**Screening results: effective electron mass, band gap, mean nearest-neighbour distance and effective hole mass for crystals that contain gallium**

For this screening we calculated the effective electron mass, band gap, mean nearest-neighbour distance and effective hole mass of 19 crystals that contain gallium using PBEsol as implemented in the unnamed code, and the results are collected in the table.

\begin{tabular}{lrrrr}
\hline
crystal & electron mass (mₑ) & band gap (eV) & mean nearest-neighbour distance (Å) & hole mass (mₑ) \\
\hline
AlGaInAs3 (Cc) & 0.041 & 0.6 & 2.478 & 0.101 \\
Al3Ga2As5 (R3m) & 0.071 & 1.0 & 2.454 & 0.155 \\
Al3Ga2InAs4P2 (P1) & 0.086 & 1.1 & 2.410 & 0.189 \\
Ga6SbAsP4 (Cm) & 0.087 & 0.7 & 2.382 & 0.146 \\
AlGaIn2S6 (P-6m2) & 0.088 & 0.3 & 2.429 & 0.797 \\
AlGaIn4P6 (Cm) & 0.090 & 1.0 & 2.459 & 0.175 \\
NaGa2AgTe4 (I-4) & 0.096 & 0.7 & 2.686 & 0.220 \\
AlGa5As3P3 (Cm) & 0.103 & 1.0 & 2.382 & 0.171 \\
Ga2InN3 (Cmc2\_1) & 0.109 & 1.0 & 1.982 & 0.307 \\
CaMgGaAgSe4 (I-4) & 0.164 & 1.3 & 2.514 & 1.978 \\
Ga2AsP (P2\_1/m) & 0.188 & 0.3 & 2.352 & 0.163 \\
Al3GaInN5 (R3m) & 0.226 & 1.1 & 1.920 & 0.652 \\
ScAl2Ga3N6 (P3m1) & 0.252 & 2.6 & 1.935 & 0.812 \\
Ga7BP8 (Pm) & 0.259 & 0.9 & 2.229 & 0.276 \\
Y2ScGaN4 (R-3m) & 0.305 & 0.5 & 2.276 & 0.548 \\
AlGaO3 (R32) & 0.315 & 4.0 & 1.896 & 1.532 \\
NaGaSnS4 (I-4) & 0.360 & 2.4 & 2.371 & 0.993 \\
ScAl2GaO6 (R3) & 0.444 & 4.7 & 1.912 & 1.685 \\
ScGaCu2S4 (I-42m) & 0.840 & 1.0 & 2.302 & 1.120 \\
\hline
\end{tabular}

There is a general tendency for a larger effective electron mass to come with a smaller mean nearest-neighbour distance, with some exceptions. Compare CaMgGaAgSe4 with Ga6SbAsP4: the effective electron mass is larger for CaMgGaAgSe4 (0.164 mₑ against 0.087 mₑ), while the mean nearest-neighbour distance is larger (2.514 Å against 2.382 Å). The mean nearest-neighbour distance spans from 1.896 Å for AlGaO3 up to 2.686 Å for NaGa2AgTe4.